### Point defects in crystals that contain aluminium: distance to the site's neighbours, change in volume per atom and maximum atomic spin moment

Each row gives the distance to the site's neighbours, change in volume per atom and maximum atomic spin moment of one of 14 point defects in crystals that contain aluminium, as calculated with r2SCAN in the unnamed code.

| crystal | crystal structure | defect | mean distance to neighbours (Å) | change in volume (%) | max. spin moment of an atom (μB) |
|---|---|---|---|---|---|
| MgAl2O4 | Cmcm | Fe-doped, cell of 42 atoms | 2.164 | 0.401 | 3.52 |
| TaAl3 | I4/mmm | Fe-doped, cell of 36 atoms | 2.795 | -0.107 | 3.12 |
| AlNi3 | Cu3Au type | Fe-doped, cell of 32 atoms | 2.510 | 0.607 | 2.99 |
| AlN | zinc blende | 6.25% Co | 1.944 | 0.442 | 2.72 |
| AlFe3 | Fm-3m | Co-doped, cell of 32 atoms | 2.472 | -0.196 | 2.70 |
| ZnAlInO4 | Imma | Ni-doped, cell of 28 atoms | 1.971 | -3.590 | 0.84 |
| AlNi7 | Fm-3m | Cd-doped, cell of 32 atoms | 2.555 | 1.750 | 0.81 |
| Sc2AlGaO6 | Cm | 25% Mg | 1.961 | -1.082 | 0.62 |
| CaAl2O4 | P2_1/m | 3.12% P | 2.235 | 3.961 | 0.39 |
| Al3GaIn2N6 | P3m1 | Ge-doped, cell of 36 atoms | 2.417 | 4.604 | 0.21 |
| AlGa3O6 | R3 | 16.7% Ge | 2.103 | 2.615 | 0.20 |
| AlBN2 | Pmc2_1 | Cd-doped, cell of 32 atoms | 2.100 | 2.750 | 0.19 |
| AlGa2N3 | Imm2 | Hg-doped, cell of 30 atoms | 2.218 | 2.746 | 0.19 |
| AlAgO2 | R-3m | Hg-doped, cell of 28 atoms | 2.230 | 5.519 | 0.15 |

Maximum atomic spin moment ranges from 0.15 μB for Hg-doped AlAgO2 to 3.52 μB for Fe-doped MgAl2O4. Crystals with a larger maximum atomic spin moment mostly have a smaller change in volume per atom. Compare Fe-doped AlNi3 with Sc2AlGaO6 with 25% Mg: maximum atomic spin moment 2.99 μB against 0.62 μB, change in volume per atom 0.607 % against -1.082 %. The maximum atomic spin moment of Fe-doped AlNi3 is larger, yet its change in volume per atom is larger. Averaged over the 4 crystals that contain gallium, the maximum atomic spin moment is 0.30 μB. For the remaining crystals it is 1.74 μB.